**Density, shear modulus, transverse speed of sound and bulk modulus of crystals that contain oxygen**

This update covers 10 crystals that contain oxygen, with the density, shear modulus, transverse speed of sound and bulk modulus of each calculated with MACE-MPA-0 in MACE.

```
crystal     structure  density (g/cm³)  shear modulus (GPa)  transverse speed of sound (km/s)  bulk modulus (GPa)
Cd2Ag3BiO6       C2/m             7.09                 22.4                             1.777               83.32
BaTa2PbO6      P4/mmm             9.54                 66.7                             2.645              170.83
YScTi2O6        P-3m1             4.40                 54.1                             3.508              175.54
HfCdO3            R32             8.32                 36.0                             2.080              128.66
DyTaO4           P2/c             8.95                 63.4                             2.661              138.54
Y3GaO           Pm-3m             5.59                 44.4                             2.819               80.28
Zn4CdO5          Imm2             5.71                 35.0                             2.477              117.61
Mg2ZrO4          Imma             3.96                 69.0                             4.177              139.67
La2ScInO6      P2_1/c             6.35                 67.2                             3.248              149.57
Na2Li2B2O5         P1             2.28                 26.4                             3.401               55.85
```

None of the other crystals reaches the shear modulus of Mg2ZrO4, which is 69.0 GPa, and none goes below that of Cd2Ag3BiO6, which is 22.4 GPa. As a rough rule here, the higher the shear modulus, the higher the bulk modulus. A case that breaks the pattern is Mg2ZrO4 next to YScTi2O6. Its shear modulus is higher, 69.0 GPa compared with 54.1 GPa, and still its bulk modulus is lower, 139.67 GPa compared with 175.54 GPa. A further exception is Y3GaO compared with Zn4CdO5. Although the shear modulus of Y3GaO is higher (44.4 GPa versus 35.0 GPa), its bulk modulus is lower (80.28 GPa versus 117.61 GPa). Splitting the table, we find a mean shear modulus of 31.1 GPa for the 3 crystals that contain cadmium and 55.9 GPa for the others. Calculations of this kind don't show whether all of these crystals can be made, and some of them exist only on paper.